**Films that contain aluminium: ionisation energy and band gap**

All 7 films that contain aluminium in the table were run with PBEsol+D3 in SIESTA, and the columns give ionisation energy and band gap. Structures came from an earlier relaxation with PBE.

| crystal | crystal structure | film | ionisation energy (eV) | band gap (eV) |
|---|---|---|---|---|
| Al2O3(001) | C2/m | 11.0 Å | 6.7 | 2.64 |
| AlN(110) | zinc blende | 7.8 Å | 5.5 | 2.28 |
| AlAs(110) | zinc blende | 4.1 Å | 5.6 | 1.97 |
| AlInAsP(11-20) | R3m | 8.2 Å | 5.2 | 1.34 |
| InAlN2(11-20) | P3m1 | 6.7 Å | 5.4 | 1.18 |
| AlGa2SbAs2(010) | Cm | 8.4 Å | 4.9 | 0.97 |
| AlIn2As2P(11-20) | P3m1 | 6.3 Å | 5.2 | 0.55 |

The largest band gap in the table belongs to Al2O3(001) at 2.64 eV, and the smallest to AlIn2As2P(11-20) at 0.55 eV. Crystals with a higher ionisation energy mostly have a larger band gap as well, though not in every case. Not every crystal follows the trend. For AlAs(110) the ionisation energy is 5.6 eV, higher than the 5.5 eV of AlN(110), and still its band gap (1.97 eV) is smaller than that of AlN(110) (2.28 eV).